**Films with (001) faces, calculated surface energy and mean nearest-neighbour distance**

Values of surface energy and mean nearest-neighbour distance for 12 films with (001) faces follow. They were calculated with SevenNet-0 in SevenNet 0.13.0.

| crystal | crystal structure | film | surface energy (J/m²) | mean nearest-neighbour distance (Å) |
|---|---|---|---|---|
| TaNb2C3(001) | Immm | 14.3 Å | 2.750 | 2.1977 |
| TiNiSi(001) | Pnma | 3.5 Å | 2.099 | 2.3745 |
| ZrSi2(001) | Cmcm | 9.1 Å | 1.685 | 2.5403 |
| MgSiO3(001) | C2/c | 7.4 Å | 1.406 | 1.6948 |
| SnO2(001) | Pbcn | 7.9 Å | 1.329 | 2.0461 |
| HfO2(001) | P2_1/c | 5.2 Å | 1.151 | 1.9861 |
| Ta2NbGe6(001) | C222 | 13.6 Å | 1.105 | 2.6603 |
| Al2Ge2O7(001) | C2/c | 9.1 Å | 1.053 | 1.7583 |
| CoGe(001) | P2_13 | 6.9 Å | 0.968 | 2.3529 |
| BiAsO4(001) | I4_1/a | 5.9 Å | 0.427 | 1.8404 |
| BaZrS3(001) | Pnma | 10.4 Å | 0.427 | 2.6206 |
| RbF(001) | rock salt | 8.6 Å | 0.151 | 2.8339 |

The surface energy ranges from 0.151 J/m² for RbF(001) to 2.750 J/m² for TaNb2C3(001). No clear link between mean nearest-neighbour distance and surface energy appears in these data.